Here we gather the calculated maximum zone-centre phonon frequency without LO shift, minimum optical phonon frequency and mean nearest-neighbour distance of 9 crystals of three elements. Every value was obtained with PET-OMat-S using UPET.

```
crystal  structure  max. phonon at Γ, no LO shift (cm⁻¹)  min. optical phonon at Γ (cm⁻¹)  mean nearest-neighbour distance (Å)
GeSnC6       P-42m                                 951.3                           186.83                                1.774
MgOsO3         R-3                                 714.1                           136.54                                2.005
AlCuPt        I4mm                                 270.8                           138.79                                2.583
Hf4NbN5       Immm                                 528.5                            79.54                                2.238
TiPt4Mo      F-43m                                 293.6                           -85.03                                2.745
InNi2Cu       Amm2                                 245.3                            71.60                                2.555
Mg3NiC4       Immm                                1407.8                           151.28                                1.820
Y2GeS4       I-4m2                                 262.9                          -117.35                                2.713
ReBC        P6_3mc                                 702.7                            77.38                                1.904
```

A general trend links the two properties, in that a higher minimum optical phonon frequency usually comes with a smaller mean nearest-neighbour distance. Compare AlCuPt with ReBC: AlCuPt has the higher minimum optical phonon frequency, 138.79 cm⁻¹ against 77.38 cm⁻¹, while its mean nearest-neighbour distance of 2.583 Å is larger than the 1.904 Å of ReBC. Among the crystals in the table, 3 contain carbon. Their mean minimum optical phonon frequency is 138.50 cm⁻¹, whereas the mean for the others is 37.35 cm⁻¹.

In reading the phonon frequencies below, keep in mind that a negative value is the usual way of writing an imaginary one, which means that the structure cannot be stable in this form.